For 7 films with (100) faces that contain oxygen, the ionisation energy, minimum direct gap and electron affinity given below were obtained from PBEsol calculations performed with Quantum ESPRESSO. All structures used here were relaxed beforehand with PBE.

```
crystal,crystal structure,film,ionisation energy (eV),minimum direct gap (eV),electron affinity (eV)
YTaO4(100),I-4m2,6.0 Å,5.67,2.0,3.9
SrZrO3(100),Pnma,11.8 Å,5.83,3.6,2.3
ZrO2(100),P4_2/nmc,3.6 Å,6.29,3.7,2.7
ZrHfTi2O8(100),I-4m2,10.2 Å,7.08,3.1,4.1
Al3GaO6(100),–,"12 Å, Ga at the surface",7.18,3.6,3.7
TiSiO4(100),Cmmm,9.4 Å,7.49,0.6,6.9
SiO2(100),Pna2_1,5.1 Å,8.39,5.5,2.9
```

Of all entries, SiO2(100) shows the largest minimum direct gap, 5.5 eV, and TiSiO4(100) the smallest, 0.6 eV. As a rule, though not without exceptions, crystals whose electron affinity is larger have a smaller minimum direct gap. One departure from the trend involves SiO2(100) and SrZrO3(100): SiO2(100) has the larger electron affinity of the two (2.9 eV versus 2.3 eV) but the larger minimum direct gap (5.5 eV versus 3.6 eV).